### Fermi velocity and maximum atomic spin moment in crystals that contain iron, calculated values

Below are 7 crystals that contain iron. The columns give their Fermi velocity and maximum atomic spin moment. These values come from r2SCAN calculations in the unnamed plane-wave code. A separate relaxation with PBEsol gave the crystal structures.

| crystal | mean Fermi velocity (×10⁵ m/s) | max. spin moment of an atom (μB) |
|---|---|---|
| AlFe (CsCl type) | 3.205 | 0.860 |
| Fe3Sn (Fm-3m) | 3.537 | 2.770 |
| FeCo3 (P4/mmm) | 4.310 | 2.815 |
| FeNiCu (P3m1) | 4.378 | 2.822 |
| FeCo (Imma) | 5.362 | 2.901 |
| FeCuSe2 (R-3m) | 4.377 | 3.061 |
| FeCoNiPt (Pmmm) | 4.853 | 3.165 |

Crystals with a larger maximum atomic spin moment mostly have a higher Fermi velocity as well. This is a tendency, not a strict rule. An exception: FeCuSe2 has a maximum atomic spin moment of 3.061 μB, above the 2.822 μB of FeNiCu. Its Fermi velocity, 4.377 ×10⁵ m/s, is lower than the 4.378 ×10⁵ m/s of FeNiCu. FeCoNiPt has the largest maximum atomic spin moment in the table, at 3.165 μB. AlFe has the smallest, at 0.860 μB.